## Results for crystals that contain silicon: minimum optical phonon frequency, Young's modulus and bulk modulus

The table lists minimum optical phonon frequency, Young's modulus and bulk modulus for 15 crystals that contain silicon, all calculated with MACE-MPA-0 in MACE.

| crystal | structure | min. optical phonon at Γ (cm⁻¹) | Young's modulus (GPa) | bulk modulus (GPa) |
|---|---|---|---|---|
| Si4Ge5Pb | R3m | 33 | 80.6 | 68.3 |
| YAlSi2O7 | C2 | 111 | 188.1 | 154.9 |
| TiSi2CO8 | C2 | 73 | 70.1 | 26.7 |
| Si3Sn | P-4m2 | 110 | 83.5 | 74.2 |
| Ir4SiGe | R-3m | 86 | 213.3 | 234.5 |
| NiIr3Si8 | Pmmm | 61 | 98.3 | 178.1 |
| Ga2SiO5 | Pnma | 85 | 156.3 | 125.5 |
| Pt6Si2Ge | P31m | -55 | 112.7 | 180.1 |
| VWSi4 | F222 | 156 | 400.6 | 245.2 |
| Si3P2N2 | Pm | 60 | 64.0 | 62.1 |
| Si3Sn5 | P-43m | 52 | 53.5 | 59.0 |
| CoNiMoSi6 | Imm2 | 130 | 184.9 | 165.3 |
| Ir3Si | Cu3Au type | -80 | 336.3 | 341.4 |
| Zr2TiNbSi4 | Pm | 126 | 246.4 | 160.5 |
| Ga2CuSiN4 | P-6m2 | -110 | 155.3 | 168.8 |

The highest Young's modulus was found for VWSi4, at 400.6 GPa. The lowest Young's modulus was that of Si3Sn5, at 53.5 GPa. On the whole, a higher Young's modulus went with a higher bulk modulus in this table. YAlSi2O7 and NiIr3Si8 did not fit the tendency. YAlSi2O7 had the higher Young's modulus, 188.1 GPa against 98.3 GPa, and still the lower bulk modulus, 154.9 GPa against 178.1 GPa. Where the table showed a negative phonon frequency, that frequency was in fact imaginary, and the structure was not stable in this form. Whether every crystal listed here can actually be made was not established by these calculations. Some are known only as calculated structures.